Here we have 14 crystals of space group R3c that contain oxygen, and for each one the mean nearest-neighbour distance, lattice parameter c and density were calculated with SevenNet-l3i5+D3(BJ), using SevenNet.

| crystal | mean nearest-neighbour distance (Å) | c (Å) | density (g/cm³) |
|---|---|---|---|
| LaBiO3 | 2.3140 | 14.98 | 7.8 |
| ScInO3 | 2.0848 | 14.47 | 5.6 |
| ZrZnO3 | 2.0209 | 14.43 | 5.7 |
| LiNbO3 | 1.9304 | 14.00 | 4.6 |
| GaInO3 | 1.9892 | 13.92 | 6.8 |
| NaNbO3 | 2.0052 | 13.88 | 4.4 |
| ScGaO3 | 1.9665 | 13.80 | 5.0 |
| GaBiO3 | 2.0277 | 13.72 | 8.9 |
| AlInO3 | 1.9376 | 13.38 | 6.1 |
| AlGaO3 | 1.8890 | 13.25 | 5.2 |
| AlBiO3 | 1.9824 | 13.24 | 8.6 |
| ScAlO3 | 1.9185 | 13.21 | 4.1 |
| ZnGeO3 | 1.9102 | 13.18 | 6.3 |
| MgSiO3 | 1.8159 | 12.40 | 4.0 |

Of all the crystals here, the mean nearest-neighbour distance is largest for LaBiO3 (2.3140 Å) and smallest for MgSiO3 (1.8159 Å). The mean nearest-neighbour distance and the lattice parameter c go the same way on the whole, in that the larger the one, the larger the other, as a rule rather than without fail. An exception is GaBiO3: its mean nearest-neighbour distance is larger than that of LiNbO3 (2.0277 Å against 1.9304 Å), yet its lattice parameter c is smaller (13.72 Å against 14.00 Å). The series ScAlO3 1.9185 Å, ScGaO3 1.9665 Å, ScInO3 2.0848 Å swaps a single element for the next one down its group, and the mean nearest-neighbour distance goes up each time.